### Computed minimum optical phonon frequency and bulk modulus for crystals that contain tungsten

This table gives calculated minimum optical phonon frequency and bulk modulus for 11 crystals that contain tungsten. The calculations used PBEsol and were run in the unnamed code.

<table>
<tr><th>crystal</th><th>structure</th><th>min. optical phonon at Γ (cm⁻¹)</th><th>bulk modulus (GPa)</th></tr>
<tr><td>RuWN2</td><td>P3m1</td><td>86.03</td><td>293.0</td></tr>
<tr><td>AgWO3</td><td>cubic perovskite</td><td>79.69</td><td>241.4</td></tr>
<tr><td>TiWO4</td><td>Cmmm</td><td>140.99</td><td>256.3</td></tr>
<tr><td>HfWSi</td><td>I4mm</td><td>135.26</td><td>188.7</td></tr>
<tr><td>TaNb2WC2</td><td>P3m1</td><td>76.71</td><td>265.4</td></tr>
<tr><td>W2MoSe9</td><td>Cmmm</td><td>−98.14</td><td>59.2</td></tr>
<tr><td>TiWSiC</td><td>Pmm2</td><td>115.66</td><td>209.2</td></tr>
<tr><td>Zr3WSi2</td><td>Fmm2</td><td>113.70</td><td>164.3</td></tr>
<tr><td>TaWGe4</td><td>P4/mmm</td><td>119.93</td><td>178.1</td></tr>
<tr><td>V3Al2WC2</td><td>P3m1</td><td>90.42</td><td>192.6</td></tr>
<tr><td>TaWMoP3</td><td>Amm2</td><td>86.55</td><td>235.8</td></tr>
</table>

The range of minimum optical phonon frequency runs from −98.14 cm⁻¹ for W2MoSe9 up to 140.99 cm⁻¹ for TiWO4. In this set, the bulk modulus and the minimum optical phonon frequency seem to vary independently of each other. Some frequencies here may be negative. Those are imaginary, and they mean the structure does not hold in this form.